Mean nearest-neighbour distance and work function of films that contain germanium

The mean nearest-neighbour distance and work function shown below were computed for 17 films that contain germanium using PBE in SIESTA.

| crystal | crystal structure | film | mean nearest-neighbour distance (Å) | work function (eV) |
|---|---|---|---|---|
| Ni3SiGe2(100) | – | 8 Å, Si at the surface | 2.349 | 4.635 |
| NiRuGe2(110) | P4/mmm | 8.5 Å | 2.541 | 4.471 |
| NiPtSiGe(100) | Pmn2_1 | 7.1 Å | 2.365 | 4.569 |
| NiPdGe2(100) | Pmn2_1 | 8.8 Å | 2.425 | 4.374 |
| NiIrGe2(100) | Pmn2_1 | 5.4 Å | 2.420 | 4.495 |
| Ni4Si3Ge(100) | – | 10 Å, Ge at the surface | 2.326 | 4.482 |
| Ge3Sn3F2(10-10) | – | 11 Å, H-capped, F at the surface | 2.248 | 6.602 |
| AlRu2Ge2(001) | – | 7 Å, Ge at the surface | 2.602 | 4.321 |
| Ni4PtSi2Ge(100) | – | 9 Å, Pt at the surface | 2.353 | 4.913 |
| NiGe(100) | Pnma | 5.3 Å | 2.374 | 4.373 |
| InAu2Ge3(311) | – | 8 Å, In at the surface | 2.663 | 4.069 |
| Ti2Ga3Ge3(100) | – | 8 Å, Ge at the surface | 2.698 | 4.071 |
| AlNi2Ge(110) | – | 8 Å, Ge at the surface | 2.475 | 4.525 |
| AlAu2Ge3(311) | – | 8 Å, Al at the surface | 2.635 | 4.250 |
| Ni2SiGe(010) | Pmc2_1 | 11.5 Å | 2.318 | 4.093 |
| CoNiSiGe(001) | P2_1 | 13.8 Å | 2.353 | 4.333 |
| Zn3Ge(100) | I4/mmm | 4.0 Å | 2.770 | 4.002 |

At one end of the range stands Zn3Ge(100), with a mean nearest-neighbour distance of 2.770 Å, and at the other Ge3Sn3F2(10-10), with 2.248 Å. The work function and the mean nearest-neighbour distance broadly move in opposite directions: where the work function is larger, the mean nearest-neighbour distance is usually smaller. Not every pair follows this pattern. Although AlNi2Ge(110) has a larger work function than Ni2SiGe(010), 4.525 eV versus 4.093 eV, its mean nearest-neighbour distance of 2.475 Å is larger than that of Ni2SiGe(010), which is 2.318 Å.